### Calculated maximum atomic spin moment and maximum gap near the Fermi level of point defects in crystals that contain phosphorus

We calculated the maximum atomic spin moment and maximum gap near the Fermi level of 8 point defects in crystals that contain phosphorus with LDA, using GPAW 26.7.0. The values are collected below.

| crystal | crystal structure | defect | max. spin moment of an atom (μB) | max. gap near the Fermi level (eV) |
|---|---|---|---|---|
| GaP | R-3m | Ga-on-P antisite, cell of 28 atoms | 0.000 | 0.355 |
| K3P | P6_3/mmc | K vacancy (11-fold site), cell of 23 atoms | 0.055 | 0.335 |
| Al3AsP2 | I-4m2 | Ti-doped, cell of 30 atoms | 0.597 | 1.207 |
| Al3As2P | P3m1 | Ti-doped, cell of 36 atoms | 0.615 | 0.986 |
| GaBAsP | R3m | P vacancy, −1.2% biaxial strain in the (0001) plane, cell of 27 atoms | 0.096 | 0.691 |
| Li3PSeS3 | Cm | Br-doped, cell of 64 atoms | 0.213 | 1.004 |
| GaAlP2 | Cm | Ga vacancy (site 2 of 2), cell of 31 atoms | 0.153 | 0.943 |
| Al2PN | R3m | P vacancy, cell of 27 atoms | 0.113 | 0.377 |

The largest maximum atomic spin moment in the table belongs to Ti-doped Al3As2P (0.615 μB), the smallest to the Ga-on-P antisite in GaP (0.000 μB). The maximum atomic spin moment mostly follows the maximum gap near the Fermi level. A crystal whose maximum gap near the Fermi level is larger usually also has a larger maximum atomic spin moment. Compare the Ga-on-P antisite in GaP and the K vacancy in K3P: the maximum gap near the Fermi level of the Ga-on-P antisite in GaP is larger (0.355 eV against 0.335 eV), while its maximum atomic spin moment of 0.000 μB is smaller than the 0.055 μB of the K vacancy in K3P. With a maximum gap near the Fermi level of 0.986 eV for Ti-doped Al3As2P and 1.004 eV for Br-doped Li3PSeS3, the two are close in maximum gap near the Fermi level, yet their maximum atomic spin moments differ clearly: 0.615 μB against 0.213 μB. The 3 crystals that contain arsenic have a mean maximum atomic spin moment of 0.436 μB, the others one of 0.107 μB.